# Crystals of space group P6/mmm, computed elastic constant C33, Young's modulus and c-axis product of resistivity and mean free path

This table holds elastic constant C33, Young's modulus and c-axis product of resistivity and mean free path for 16 crystals of space group P6/mmm, all calculated in the unnamed plane-wave code at the PBEsol level.

```
crystal,C33 (GPa),Young's modulus (GPa),c-axis product of resistivity and mean free path (×10⁻¹⁶ Ω m²)
CoSn,288.81,204.16,5.6
Cu2Mo,453.58,239.74,6.1
TiCu2,257.33,171.39,6.2
CaPd5,269.63,159.31,6.3
SrGa2Ir3,298.01,206.59,6.9
SrPd5,250.30,149.72,7.0
LiCu2,218.00,63.48,7.0
In2Ni3Ag,222.88,111.04,7.1
In2Ni3Sn,221.96,144.77,7.2
SrGa2Pt3,278.02,178.87,7.2
MgCu2,123.37,107.47,7.2
In2Ni3Sb,209.16,127.58,7.6
In2Ni3Au,221.78,123.81,7.7
Ni3Sn2Sb,215.07,144.78,8.5
NaAu2,180.18,66.12,9.1
InNi3Sn2,246.87,152.73,9.7
```

InNi3Sn2 has the largest c-axis product of resistivity and mean free path, 9.7 ×10⁻¹⁶ Ω m². CoSn has the smallest, 5.6 ×10⁻¹⁶ Ω m². As a rule, the elastic constant C33 is lower in crystals whose c-axis product of resistivity and mean free path is larger. An exception: InNi3Sn2 has a larger c-axis product of resistivity and mean free path than MgCu2 (9.7 ×10⁻¹⁶ Ω m², 7.2 ×10⁻¹⁶ Ω m²), while its elastic constant C33 of 246.87 GPa is higher than the 123.37 GPa of MgCu2.